### Films that contain cadmium: band gap, electron affinity and ionisation energy

For 7 films that contain cadmium, I calculated band gap, electron affinity and ionisation energy with PBE0@PBE in GPAW 26.7.0, and the table collects them. Before these runs, all structures were relaxed with PBEsol.

| crystal | crystal structure | film | band gap (eV) | electron affinity (eV) | ionisation energy (eV) |
|---|---|---|---|---|---|
| Mg2CdO3(110) | I4/mmm | 4.4 Å | 3.52 | 2.6 | 6.09 |
| Zn2Cd2TeSe3(010) | Cm | 4.2 Å | 3.97 | 2.8 | 6.79 |
| Cd2SeS(11-20) | P3m1 | 4.2 Å | 3.86 | 3.2 | 7.01 |
| Cd2PI(11-20) | P3m1 | 8.7 Å | 2.79 | 3.3 | 6.09 |
| MgCdSe2(110) | I-42d | 12.7 Å | 3.47 | 3.5 | 7.02 |
| Na2CdSnSe4(010) | C2/m | 9.9 Å | 1.95 | 3.9 | 5.84 |
| CdSnO3(11-20) | R-3 | 8.2 Å | 3.30 | 5.2 | 8.49 |

By and large, the electron affinity is smaller for crystals whose band gap is larger. Against the tendency, Zn2Cd2TeSe3(010) and Mg2CdO3(110) stand the other way round in electron affinity: Zn2Cd2TeSe3(010) has the larger band gap (3.97 eV vs. 3.52 eV), but an electron affinity of 2.8 eV, which is larger than 2.6 eV. Zn2Cd2TeSe3(010) has the largest band gap here (3.97 eV), and Na2CdSnSe4(010) the smallest (1.95 eV).